The following table holds 7 crystals of space group R3 that contain oxygen. For each of them the degree of spin polarisation near the Fermi level, lattice parameter a, density of states near the Fermi level and maximum atomic spin moment were calculated with PBE, and the program used was the unnamed code.

| crystal | degree of spin polarisation (%) | a (Å) | DOS within 0.2 eV of the Fermi level (states/eV per atom) | max. spin moment of an atom (μB) |
|---|---|---|---|---|
| TiAl2BiO6 | 100 | 5.2312 | 0.510 | 0.68 |
| Al2RuBiO6 | 97 | 5.2477 | 0.446 | 0.57 |
| Fe2RuSbO6 | 58 | 5.2826 | 0.542 | 3.43 |
| TiRu2BiO6 | 72 | 5.2180 | 0.521 | 0.39 |
| TiFe2BiO6 | 24 | 5.3331 | 0.743 | 3.38 |
| Fe2RuBiO6 | 53 | 5.3662 | 0.521 | 3.38 |
| VAl2BiO6 | 100 | 5.2121 | 0.538 | 1.52 |

In most of the table, the density of states near the Fermi level grows with the maximum atomic spin moment, so that a larger maximum atomic spin moment tends to come with a higher density of states near the Fermi level. One exception: TiAl2BiO6 has a larger maximum atomic spin moment than TiRu2BiO6 (0.68 μB against 0.39 μB), while its density of states near the Fermi level is lower (0.510 states/eV per atom against 0.521 states/eV per atom).

The maximum atomic spin moment hardly differs between Fe2RuSbO6 (3.43 μB) and TiFe2BiO6 (3.38 μB). Their densities of states near the Fermi level, however, are quite different, 0.542 states/eV per atom against 0.743 states/eV per atom. The maximum atomic spin moment ranges from 0.39 μB for TiRu2BiO6 up to 3.43 μB for Fe2RuSbO6. Splitting the table in two, we find a mean maximum atomic spin moment of 3.40 μB for the 3 crystals that contain iron and of 0.79 μB for the rest.